**Calculated defect formation energy, maximum gap near the Fermi level and maximum atomic spin moment: point defects in crystals that contain lutetium**

Here you find 8 point defects in crystals that contain lutetium. For each of them, the defect formation energy, maximum gap near the Fermi level and maximum atomic spin moment were calculated with PBE in Quantum ESPRESSO, and the table shows the results.

| crystal | crystal structure | defect | defect formation energy (eV) | max. gap near the Fermi level (eV) | max. spin moment of an atom (μB) |
|---|---|---|---|---|---|
| Lu2Si2O7 | C2/m | Si vacancy, cell of 32 atoms | 15.52 | 3.8 | 0.624 |
| LuScSi2O7 | C2 | F interstitial, cell of 34 atoms | -0.12 | 4.7 | 0.114 |
| LuY3O6 | R3 | Y vacancy (site 3 of 3), cell of 29 atoms | 12.99 | 4.2 | 0.551 |
| LuAlO3 | Cm | Lu vacancy (7-fold site), cell of 29 atoms | 11.72 | 4.2 | 0.357 |
| LuTaO4 | C2/c | Ta vacancy, cell of 23 atoms | 16.82 | 3.3 | 1.025 |
| LuVO4 | I4_1/a | V vacancy, cell of 23 atoms | 15.50 | 1.1 | 0.898 |
| LuAl3O6 | Cm | Al vacancy (site 2 of 3), cell of 29 atoms | 11.78 | 3.6 | 0.549 |
| LuTaSi2O8 | I-4 | Si vacancy (site 1 of 2), cell of 23 atoms | 12.35 | 3.0 | 0.644 |

Of all crystals in the table, the Ta vacancy in LuTaO4 has the largest maximum atomic spin moment (1.025 μB), and the F interstitial in LuScSi2O7 has the smallest maximum atomic spin moment (0.114 μB). As a tendency, a crystal with a larger maximum atomic spin moment also has a higher defect formation energy. The V vacancy in LuVO4 and the Si vacancy in Lu2Si2O7 go against this tendency. The maximum atomic spin moment is 0.898 μB for the V vacancy in LuVO4 and 0.624 μB for the Si vacancy in Lu2Si2O7, so it is larger for the V vacancy in LuVO4, but the defect formation energy of the V vacancy in LuVO4 is lower: 15.50 eV compared with 15.52 eV.

We treat the defects as neutral and take the pure elements as the source and sink for the exchanged atoms.